We calculated the effective hole mass, effective electron mass and band gap for 10 crystals that contain gallium with PBEsol in VASP 6.6.1. The results are given in the table. All crystal structures had been relaxed beforehand with PBE. We obtained the mean atomic mass from the formula of each crystal, not from the calculations.

| crystal | structure | mean atomic mass (u) | hole mass (mₑ) | electron mass (mₑ) | band gap (eV) |
|---|---|---|---|---|---|
| Ga7Sb3P4 | R3 | 69.8 | 0.10 | 0.04 | 0.553 |
| YSc2GaN4 | R3m | 38.1 | 0.63 | 0.32 | 0.474 |
| GaAl3N4 | Cm | 25.8 | 0.64 | 0.26 | 3.285 |
| GaInB2N4 | P3m1 | 32.8 | 0.68 | 0.31 | 0.877 |
| Sc3AlGa2N6 | Cm | 32.1 | 0.79 | 0.32 | 2.373 |
| Sr2GaAgO4 | P4/mmm | 52.1 | 1.26 | 0.27 | 1.399 |
| ScZnGaO4 | Imma | 34.9 | 1.32 | 0.27 | 2.461 |
| VGaO4 | Cmmm | 30.8 | 1.87 | 0.68 | 0.389 |
| Be2Al3GaO8 | Pm | 21.2 | 2.43 | 0.43 | 3.658 |
| YGaO3 | R3c | 41.3 | 2.75 | 0.43 | 3.342 |

As a rule, though not without exceptions, the crystals with the larger effective electron mass were also those with the larger effective hole mass. Comparing YSc2GaN4 with Sr2GaAgO4 gave a counterexample. The effective electron mass of YSc2GaN4, 0.32 mₑ, was larger than that of Sr2GaAgO4, 0.27 mₑ, whereas its effective hole mass, 0.63 mₑ, was smaller than the 1.26 mₑ found for Sr2GaAgO4. The effective hole mass was largest for YGaO3 and smallest for Ga7Sb3P4, with values of 2.75 mₑ and 0.10 mₑ.

Band gaps from PBEsol are usually underestimated compared with measurements.